For 11 crystals of space group Fm-3m that contain molybdenum, the density and lattice parameter a were calculated with SevenNet-0 using SevenNet. The values are given below.

| crystal | density (g/cm³) | a (Å) |
|---|---|---|
| V3Mo | 7.37 | 6.0764 |
| FeMo3 | 9.50 | 6.2169 |
| WMo3 | 12.22 | 6.3526 |
| W3Mo | 16.64 | 6.3695 |
| Ba2NiMoO6 | 6.39 | 8.1754 |
| Ba2CoMoO6 | 6.30 | 8.2125 |
| Ba2ZnMoO6 | 6.34 | 8.2304 |
| Ba2FeMoO6 | 6.17 | 8.2527 |
| Sr2CaMoO6 | 4.65 | 8.3501 |
| CaMoPb2O6 | 7.25 | 8.3981 |
| Ba2CaMoO6 | 5.48 | 8.5019 |

Lattice parameter a and density run roughly against each other: the crystals with a larger lattice parameter a mostly have a lower density. A counterexample is given by W3Mo and V3Mo. Although W3Mo has the larger lattice parameter a (6.3695 Å against 6.0764 Å), a higher density is obtained for it (16.64 g/cm³ against 7.37 g/cm³). In terms of lattice parameter a, Ba2CaMoO6 comes out on top with 8.5019 Å, and V3Mo at the bottom with 6.0764 Å. Calculations of this type do not establish that the crystals can be made, and a number of them exist only on paper.